In Quantum ESPRESSO, with PBEsol, the density of states near the Fermi level and surface energy were calculated for 13 films with (100) faces, and the table reports the results.

```
crystal       crystal structure    film  DOS within 0.2 eV of the Fermi level (states/eV per atom)  surface energy (J/m²)
WMoSi4(100)                C2/m   7.8 Å                                                      0.556                    2.7
NbAl3(100)               I4/mmm   7.6 Å                                                      0.600                    2.2
Zr2N(100)                rutile   8.1 Å                                                      1.048                    2.6
Al4CuRu(100)             P2_1/m   4.1 Å                                                      0.748                    1.6
ZrPtGe2(100)             Pmn2_1   8.2 Å                                                      0.522                    1.4
TiNbO4(100)                Cmmm  16.6 Å                                                      0.497                    0.9
Ta2WMo2(100)               C2/m  19.4 Å                                                      0.597                    3.2
Hf4ZnAu(100)               C2/m   5.7 Å                                                      2.087                    2.8
TiRuO4(100)                Cmmm  12.9 Å                                                      0.676                    1.1
Cu2IN(100)                   C2   7.0 Å                                                      0.492                    0.4
Cu3Sn(100)                 Pmmn   6.4 Å                                                      0.366                    1.1
RhRu5(100)                 C2/m   6.5 Å                                                      0.981                    2.9
NbMo(100)                  P2/m   3.7 Å                                                      1.141                    3.0
```

Where the density of states near the Fermi level is higher, the surface energy is usually higher too. An exception is Zr2N(100) against Ta2WMo2(100): Zr2N(100) has the higher density of states near the Fermi level of the two (1.048 states/eV per atom against 0.597 states/eV per atom), yet its surface energy of 2.6 J/m² is lower than that of Ta2WMo2(100) (3.2 J/m²). Among these crystals, Hf4ZnAu(100) has the highest density of states near the Fermi level, at 2.087 states/eV per atom, while Cu3Sn(100) has the lowest, at 0.366 states/eV per atom.